We calculate the Young's modulus and formation energy of 12 crystals of three elements with PET-OMat-S, running UPET, and collect the results in this table.

| crystal | structure | Young's modulus (GPa) | formation energy (eV/atom) |
|---|---|---|---|
| NbCrC2 | P-6m2 | 465 | -0.030 |
| Co9RhIr2 | P-62m | 274 | 0.037 |
| BeAlCo2 | Heusler | 271 | -0.425 |
| CoNi3Pt2 | C2/m | 245 | -0.050 |
| CoNiPd | I4mm | 212 | 0.025 |
| GaInN2 | Pmn2_1 | 193 | -0.195 |
| Mn2InB2 | Cmmm | 169 | -0.190 |
| TaNb3N4 | Cmmm | 167 | -0.912 |
| MnPdSi | P-62m | 132 | -0.381 |
| CdSn3Te4 | Pm-3m | 54 | -0.294 |
| Mg4CdS5 | P3m1 | 51 | -1.269 |
| Mg3Te2Se | C222 | 44 | -0.894 |

The table's highest Young's modulus belongs to NbCrC2 (465 GPa), its lowest to Mg3Te2Se (44 GPa). The data show a tendency for the Young's modulus to follow the formation energy, so crystals with a higher formation energy mostly show a higher Young's modulus. Mn2InB2 and BeAlCo2 run against this tendency: Mn2InB2 has the higher formation energy (-0.190 eV/atom against -0.425 eV/atom), yet its Young's modulus is lower (169 GPa against 271 GPa).